# Table of density, formation energy and volume per atom for crystals of space group R3m

Calculations with PBEsol in SIESTA 5.4.2 gave density, formation energy and volume per atom for 9 crystals of space group R3m, as tabulated below. Unlike the other columns, mean atomic mass follows from the formula alone.

\begin{tabular}{lrrrr}
\hline
crystal & density (g/cm³) & formation energy (eV/atom) & volume per atom (Å³) & mean atomic mass (u) \\
\hline
Zn4SnO5 & 5.95 & -1.400 & 12.854 & 46.02 \\
ZnSnN2 & 6.42 & -0.140 & 13.725 & 53.03 \\
GaIn3N4 & 6.63 & -0.250 & 14.717 & 58.78 \\
SiGe3C & 4.72 & 0.489 & 18.154 & 51.60 \\
Cd2Cu3Se2S3 & 5.17 & -0.222 & 21.505 & 66.96 \\
In3Au2Bi & 10.57 & -0.114 & 24.812 & 157.90 \\
Ge7Sn3 & 5.34 & 0.069 & 26.907 & 86.45 \\
NaBiTeSe & 6.18 & -0.660 & 29.465 & 109.64 \\
KLaAsCl & 3.84 & -1.594 & 31.137 & 72.09 \\
\hline
\end{tabular}

Crystals with a higher mean atomic mass mostly have a larger volume per atom as well. In3Au2Bi and KLaAsCl do not fit this pattern. Mean atomic mass is higher for In3Au2Bi (157.90 u against 72.09 u), while its volume per atom is smaller (24.812 Å³ against 31.137 Å³).